The table below lists the density, formation energy and band gap of 9 crystals that contain aluminium. All values were calculated with PBE+D2 in Quantum ESPRESSO.

\begin{tabular}{lrrrr}
\hline
crystal & structure & density (g/cm³) & formation energy (eV/atom) & band gap (eV) \\
\hline
YSc2AlN4 & Pmmm & 4.707 & -1.672 & 0.29 \\
Al3As2N & P3m1 & 3.730 & -0.440 & 0.00 \\
Al3SbAs2 & P3m1 & 3.988 & -0.312 & 0.73 \\
Al3As2P & P3m1 & 3.341 & -0.508 & 1.33 \\
YAlN2 & P4/mmm & 4.897 & -1.121 & 0.33 \\
ScAl2InN4 & I-4m2 & 5.386 & -0.970 & 1.96 \\
YScAl2N4 & Pmmm & 4.546 & -1.292 & 0.81 \\
Al2SbAs & R3m & 4.086 & -0.250 & 0.53 \\
YAl3N4 & Pmmm & 4.603 & -1.188 & 1.69 \\
\hline
\end{tabular}

The band gap ranges from 0.00 eV for Al3As2N to 1.96 eV for ScAl2InN4. We find no clear connection between density and band gap among these crystals. Although YScAl2N4 and YAl3N4 have almost equal density, 4.546 g/cm³ and 4.603 g/cm³, their values of band gap are clearly different, 0.81 eV and 1.69 eV.